### The maximum zone-centre phonon frequency without LO shift and Poisson's ratio of crystals that contain indium

This table gives calculated values of the maximum zone-centre phonon frequency without LO shift and Poisson's ratio for 10 crystals that contain indium, with every calculation done in GPAW at the PBEsol level.

\begin{tabular}{lrrr}
\hline
crystal & structure & max. phonon at Γ, no LO shift (cm⁻¹) & Poisson's ratio \\
\hline
NaIn3 & Cu3Au type & 179 & 0.323 \\
ZnInAgTe3 & Cm & 188 & 0.337 \\
GaInSb2 & P3m1 & 207 & 0.284 \\
InCu2Au & P-3m1 & 216 & 0.396 \\
InS & Pnnm & 320 & 0.247 \\
GaInS3 & Cc & 393 & 0.237 \\
Al2InAsP2 & Imm2 & 430 & 0.282 \\
Cs2NaInF6 & Fm-3m & 474 & 0.281 \\
ScInN2 & P4/mmm & 511 & 0.242 \\
ScInN2 & Pmmn & 568 & 0.253 \\
\hline
\end{tabular}

At 568 cm⁻¹, the maximum zone-centre phonon frequency without LO shift of ScInN2 (Pmmn) is the highest in the table, whereas NaIn3 has the lowest maximum zone-centre phonon frequency without LO shift, with 179 cm⁻¹. The maximum zone-centre phonon frequency without LO shift and the Poisson's ratio appear to be inversely linked, since a higher maximum zone-centre phonon frequency without LO shift generally comes with a lower Poisson's ratio in this set. When ScInN2 (Pmmn) and GaInS3 are compared, the tendency is reversed: ScInN2 (Pmmn) has the higher maximum zone-centre phonon frequency without LO shift, 568 cm⁻¹ against 393 cm⁻¹, yet its Poisson's ratio is higher, 0.253 against 0.237. Likewise, when InCu2Au is compared with NaIn3, the maximum zone-centre phonon frequency without LO shift is higher for InCu2Au (216 cm⁻¹ rather than 179 cm⁻¹), and yet its Poisson's ratio is higher (0.396 rather than 0.323). Whether all of these crystals can be made is not something these calculations can show, and some of them are purely hypothetical.